In this section I turn to 15 crystals that contain aluminium. Their Fermi velocity and density of states near the Fermi level, as listed below, come from calculations with LDA that I carried out in FLEUR MaX-R8.1. The atomic positions and cell shapes are those obtained by an earlier relaxation with r2SCAN. I have included the mean atomic mass for reference. It is taken from the formula, not computed.

```
crystal               mean Fermi velocity (×10⁵ m/s)  DOS within 0.2 eV of the Fermi level (states/eV per atom)  mean atomic mass (u)
AlAu2 (I4/mmm)                                 11.63                                                      0.234                   140
AlAu (Cmmm)                                    12.72                                                      0.219                   112
TaAlAgRu (F-43m)                                2.54                                                      0.949                   104
Al2RhIr (Heusler)                               4.39                                                      0.341                    87
AlPd3 (Cu3Au type)                              3.46                                                      0.823                    87
Al2CoIr (Heusler)                               3.43                                                      0.445                    76
AlRu (CsCl type)                                5.64                                                      0.784                    64
NbAlCo2 (Heusler)                               2.19                                                      0.797                    59
ZrAl (Cmcm)                                     3.80                                                      0.728                    59
TaAlCN (P3m1)                                   2.55                                                      0.503                    58
AlCu3 (Fm-3m)                                  11.84                                                      0.266                    54
AlCu3 (P4/mmm)                                 10.08                                                      0.302                    54
Al2Pd (antifluorite)                           10.54                                                      0.387                    53
VAlNi2 (Heusler)                                2.31                                                      0.965                    49
TiAl (P4/mmm)                                   3.54                                                      0.949                    37
```

Looking down the table, I see that the crystals with a higher density of states near the Fermi level mostly show a lower Fermi velocity. I note an exception in AlRu and Al2CoIr. Although AlRu has a higher density of states near the Fermi level (0.784 states/eV per atom) than Al2CoIr (0.445 states/eV per atom), its Fermi velocity of 5.64 ×10⁵ m/s is higher than the 3.43 ×10⁵ m/s found for Al2CoIr.